Table entries give the work function, density of states near the Fermi level and net spin moment per atom for 7 films that contain titanium. These values come from PBEsol calculations carried out in VASP.

| crystal | crystal structure | film | work function (eV) | DOS within 0.2 eV of the Fermi level (states/eV per atom) | net moment per atom (μB) |
|---|---|---|---|---|---|
| TiAlCo(001) | – | 8 Å, Ti at the surface | 3.836 | 1.17 | 0.620 |
| Ti2Cr2Sb3As(10-10) | – | 14 Å, As at the surface | 4.676 | 0.60 | 0.605 |
| Ti2ZnAg(110) | P4/mmm | 8.0 Å | 3.978 | 1.02 | 0.408 |
| TiFeSb(110) | half-Heusler | 10.4 Å | 4.158 | 1.03 | 0.218 |
| TiAl9Co8Ru2(101) | – | 11 Å, Ti at the surface | 4.012 | 0.66 | 0.145 |
| TiVO4(100) | I-4m2 | 5.6 Å | 4.698 | 0.33 | 0.125 |
| TiN(11-20) | WC type | 7.2 Å | 3.931 | 0.62 | 0.120 |

In general, the density of states near the Fermi level falls as the work function rises, though not in every case. The tendency does not hold for TiFeSb(110) and TiN(11-20): TiFeSb(110) has the larger work function, 4.158 eV against 3.931 eV, but a higher density of states near the Fermi level, 1.03 states/eV per atom against 0.62 states/eV per atom.

The work function ranges from 3.836 eV for TiAlCo(001) to 4.698 eV for TiVO4(100). With work functions of 3.978 eV and 4.012 eV, Ti2ZnAg(110) and TiAl9Co8Ru2(101) are close in work function. In density of states near the Fermi level they are far apart, at 1.02 states/eV per atom and 0.66 states/eV per atom.